The Fermi velocity and density of states near the Fermi level of 9 crystals of space group P-6m2 that contain nitrogen were calculated with r2SCAN by means of the unnamed code. The values are reported in the table below. It should be borne in mind that the mean atomic mass is determined by the chemical formula alone and was not calculated.

```
crystal,mean Fermi velocity (×10⁵ m/s),DOS within 0.2 eV of the Fermi level (states/eV per atom),mean atomic mass (u)
Mo2AsN,4.55,0.519,70
VWN2,4.38,0.489,66
Ni2BrN,1.50,0.476,53
TiTaN2,3.82,0.438,64
CdSiN2,3.98,0.390,42
ZrTaN2,4.59,0.358,75
Ti2CN,4.61,0.350,30
HfTaN2,4.98,0.316,97
HfTiN2,4.99,0.273,64
```

- Of all entries, the Fermi velocity of HfTiN2 is the highest, with 4.99 ×10⁵ m/s. The Fermi velocity of Ni2BrN is the lowest, with 1.50 ×10⁵ m/s.
- In general, a higher Fermi velocity is accompanied by a lower density of states near the Fermi level, although the relation is not strict.
- Comparison of Mo2AsN with TiTaN2 shows a departure from this pattern. The Fermi velocity of Mo2AsN is higher (4.55 ×10⁵ m/s compared with 3.82 ×10⁵ m/s), whereas its density of states near the Fermi level is higher (0.519 states/eV per atom compared with 0.438 states/eV per atom).
- In the series TiTaN2 3.82 ×10⁵ m/s, ZrTaN2 4.59 ×10⁵ m/s, HfTaN2 4.98 ×10⁵ m/s, in which a single element is replaced by the next one down its group, the Fermi velocity rises at each step.